Calculated density, volume per atom and density of states near the Fermi level of crystals that contain germanium

The following table gives the density, volume per atom and density of states near the Fermi level for 13 crystals that contain germanium. Every entry is the result of a PBE calculation performed with GPAW 26.7.0.

```json
[
  {"crystal": "GeSn", "structure": "I-4m2", "density (g/cm³)": 6.712, "volume per atom (Å³)": 23.67, "DOS within 0.2 eV of the Fermi level (states/eV per atom)": 0.453},
  {"crystal": "CoNiSiGe", "structure": "Pm", "density (g/cm³)": 7.108, "volume per atom (Å³)": 12.75, "DOS within 0.2 eV of the Fermi level (states/eV per atom)": 0.360},
  {"crystal": "TiPtSiGe", "structure": "Pmc2_1", "density (g/cm³)": 8.750, "volume per atom (Å³)": 16.30, "DOS within 0.2 eV of the Fermi level (states/eV per atom)": 0.621},
  {"crystal": "LaMn2Ge2C", "structure": "P4/mmm", "density (g/cm³)": 7.548, "volume per atom (Å³)": 14.89, "DOS within 0.2 eV of the Fermi level (states/eV per atom)": 0.652},
  {"crystal": "NaAlGe", "structure": "P4/nmm", "density (g/cm³)": 3.113, "volume per atom (Å³)": 21.80, "DOS within 0.2 eV of the Fermi level (states/eV per atom)": 0.147},
  {"crystal": "Nb3V3GeSn", "structure": "Pmm2", "density (g/cm³)": 7.917, "volume per atom (Å³)": 16.33, "DOS within 0.2 eV of the Fermi level (states/eV per atom)": 1.346},
  {"crystal": "Ba3Al3SiGe2", "structure": "R32", "density (g/cm³)": 4.307, "volume per atom (Å³)": 28.54, "DOS within 0.2 eV of the Fermi level (states/eV per atom)": 0.553},
  {"crystal": "Ni3PdGe4", "structure": "Pm", "density (g/cm³)": 8.236, "volume per atom (Å³)": 14.44, "DOS within 0.2 eV of the Fermi level (states/eV per atom)": 0.343},
  {"crystal": "ZnSi2GeP4", "structure": "I-4", "density (g/cm³)": 3.282, "volume per atom (Å³)": 20.12, "DOS within 0.2 eV of the Fermi level (states/eV per atom)": 0.243},
  {"crystal": "TaSiGe2", "structure": "P-4m2", "density (g/cm³)": 6.120, "volume per atom (Å³)": 24.03, "DOS within 0.2 eV of the Fermi level (states/eV per atom)": 0.768},
  {"crystal": "BaLaAl2Ge2", "structure": "Pmm2", "density (g/cm³)": 5.049, "volume per atom (Å³)": 26.06, "DOS within 0.2 eV of the Fermi level (states/eV per atom)": 0.413},
  {"crystal": "Hf2TiSi4Ge", "structure": "Pm", "density (g/cm³)": 7.224, "volume per atom (Å³)": 16.95, "DOS within 0.2 eV of the Fermi level (states/eV per atom)": 0.450},
  {"crystal": "GeSn2", "structure": "P-3m1", "density (g/cm³)": 5.342, "volume per atom (Å³)": 32.13, "DOS within 0.2 eV of the Fermi level (states/eV per atom)": 0.105}
]
```

The volume per atom ranges from 12.75 Å³ for CoNiSiGe to 32.13 Å³ for GeSn2. On the whole, crystals with a larger volume per atom have a lower density, although there are exceptions. I note an exception in GeSn2 and NaAlGe. Although GeSn2 has a larger volume per atom (32.13 Å³) than NaAlGe (21.80 Å³), its density of 5.342 g/cm³ is higher than the 3.113 g/cm³ found for NaAlGe. One might expect GeSn2, with more room per atom, to be less dense than NaAlGe. It is not, because the mean atomic mass of GeSn2, 103 u, exceeds that of NaAlGe, 41 u, by enough to make up for the extra volume. If I take only the 3 crystals that contain aluminium, the mean volume per atom comes to 25.47 Å³. The remaining crystals give a mean of 19.16 Å³.

As is typical of PBE, the calculated volumes are usually a little too large, and the densities correspondingly a little too low.